## Calculated minimum optical phonon frequency and band gap of crystals that contain zinc

The table holds calculated minimum optical phonon frequency and band gap of 13 crystals that contain zinc. Method: PBE+D3(BJ). Program: unnamed code.

```
crystal,min. optical phonon at Γ (cm⁻¹),band gap (eV)
Zn2BrCl3 (P3m1),21.0,3.22
ZnBeTeSe (Pmm2),44.1,1.45
Zn2AsBr (R3m),39.4,0.00
ZnCu3O4 (I4mm),94.2,0.00
ZnSiN2 (P-6m2),-223.3,0.00
ZnCuAsBr (R3m),41.4,0.00
ZnSiCS (R3m),114.4,0.00
ZnPbTeSe (R3m),22.7,0.79
Zn3In2Te6 (P3m1),14.7,0.00
ZnSe (P4/nmm),80.6,1.56
ZnSn3O4 (I4mm),79.8,1.29
MgZnCl4 (C2/m),89.6,4.39
ZnGeN2 (P-6m2),-221.8,0.00
```

ZnSiCS has the highest minimum optical phonon frequency in the table, 114.4 cm⁻¹. The lowest minimum optical phonon frequency belongs to ZnSiN2, with -223.3 cm⁻¹. Here the minimum optical phonon frequency says little about the band gap. No clear trend is seen. Band gaps calculated with PBE+D3(BJ) are usually smaller than measured ones. The table gives the phonon frequencies. Imaginary frequencies are written as negative numbers. Where one occurs, the structure is not stable as given.